We calculate the minimum direct gaps of 13 crystals of space group P3m1 that contain sulfur with G0W0@LDA, using ABINIT 10.8.3, and collect the results in the table below. You start from structures that were already relaxed with PBE+D3(BJ). The mean atomic mass is not a result of the calculations. It follows directly from the formula.

| crystal | mean atomic mass (u) | minimum direct gap (eV) |
|---|---|---|
| Mo2TeS3 | 69.3 | 1.4 |
| W2TeS3 | 98.6 | 1.5 |
| WMoTeS3 | 83.9 | 1.6 |
| HfSnSe3S | 94.4 | 1.6 |
| Zr2SeS3 | 59.6 | 1.6 |
| SnSeS | 76.6 | 1.7 |
| ZrSnSeS3 | 64.2 | 1.8 |
| Hf2Se3S | 104.3 | 1.8 |
| ZrSeS | 67.4 | 1.9 |
| PtSnS4 | 73.7 | 2.1 |
| Hf2SeS3 | 88.7 | 2.1 |
| HfSeS | 96.5 | 2.3 |
| HfSnS4 | 70.9 | 2.7 |

HfSnS4 has the largest minimum direct gap in the table, 2.7 eV, and Mo2TeS3 has the smallest, 1.4 eV. In this table the mean atomic mass does not follow the minimum direct gap in any clear way. The mean minimum direct gap is 1.5 eV for the 3 crystals that contain tellurium and 2.0 eV for the rest.